**Point defects in crystals that contain iridium: maximum shift of a host atom and defect formation energy**

For 13 point defects in crystals that contain iridium, we calculated maximum shift of a host atom and defect formation energy with PET-OMat-S in UPET 0.3.1. The results are in the table.

```json
[
  {"crystal": "V3Ir", "crystal structure": "Pm-3n", "defect": "V-on-Ir antisite, cell of 32 atoms", "max. shift of a host atom (Å)": 0.02, "defect formation energy (eV)": -0.17},
  {"crystal": "PdPt2IrSi4", "crystal structure": "Pm", "defect": "Ir-on-Pt antisite (next to 2 Pd, 2 Pt and 6 Si), cell of 32 atoms", "max. shift of a host atom (Å)": 0.05, "defect formation energy (eV)": -0.16},
  {"crystal": "CoNiIrSi6", "crystal structure": "Imm2", "defect": "Co-on-Ir antisite, cell of 36 atoms", "max. shift of a host atom (Å)": 0.12, "defect formation energy (eV)": 0.21},
  {"crystal": "Ni3IrSi2Ge2", "crystal structure": "I4mm", "defect": "Ni-on-Ir antisite, cell of 32 atoms", "max. shift of a host atom (Å)": 0.08, "defect formation energy (eV)": 0.25},
  {"crystal": "AlIr", "crystal structure": "CsCl type", "defect": "Al-on-Ir antisite, cell of 32 atoms", "max. shift of a host atom (Å)": 0.05, "defect formation energy (eV)": 0.35},
  {"crystal": "Mn2FeIr", "crystal structure": "Heusler", "defect": "Ir-on-Mn antisite, cell of 32 atoms", "max. shift of a host atom (Å)": 0.09, "defect formation energy (eV)": 0.78},
  {"crystal": "Al6Ni2IrRu3", "crystal structure": "P4mm", "defect": "Al-on-Ni antisite (site 2 of 2), cell of 24 atoms", "max. shift of a host atom (Å)": 0.14, "defect formation energy (eV)": 1.19},
  {"crystal": "IrTeSe", "crystal structure": "R3", "defect": "Se vacancy (site 2 of 2), cell of 23 atoms", "max. shift of a host atom (Å)": 0.36, "defect formation energy (eV)": 1.27},
  {"crystal": "CeIr2Si2", "crystal structure": "P4/nmm", "defect": "Si vacancy (4-fold site), cell of 29 atoms", "max. shift of a host atom (Å)": 0.17, "defect formation energy (eV)": 2.01},
  {"crystal": "LaIrSi3", "crystal structure": "I4mm", "defect": "Si vacancy (4-fold site), cell of 24 atoms", "max. shift of a host atom (Å)": 0.09, "defect formation energy (eV)": 2.07},
  {"crystal": "Co3IrSi4", "crystal structure": "R3", "defect": "Si-on-Co antisite, cell of 32 atoms", "max. shift of a host atom (Å)": 0.20, "defect formation energy (eV)": 3.61},
  {"crystal": "IrO2", "crystal structure": "rutile", "defect": "C interstitial, cell of 25 atoms", "max. shift of a host atom (Å)": 0.90, "defect formation energy (eV)": 3.83},
  {"crystal": "Ir", "crystal structure": "fcc", "defect": "Ir interstitial, cell of 28 atoms", "max. shift of a host atom (Å)": 0.38, "defect formation energy (eV)": 10.55}
]
```

In most cases, the crystal with the higher defect formation energy also has the larger maximum shift of a host atom. The Si vacancy in LaIrSi3 is an exception. Its defect formation energy is higher than that of the Al-on-Ni antisite in Al6Ni2IrRu3 (2.07 eV against 1.19 eV), but its maximum shift of a host atom is smaller (0.09 Å against 0.14 Å).

The same holds for the Al-on-Ir antisite in AlIr and the Co-on-Ir antisite in CoNiIrSi6. The Al-on-Ir antisite in AlIr has a higher defect formation energy than the Co-on-Ir antisite in CoNiIrSi6 (0.35 eV and 0.21 eV). Its maximum shift of a host atom, however, is smaller (0.05 Å and 0.12 Å). The defect formation energy is highest for the Ir interstitial in Ir, with 10.55 eV, and lowest for the V-on-Ir antisite in V3Ir, with −0.17 eV.

The energies refer to neutral defects. Atoms added or removed come from or go to the pure elements.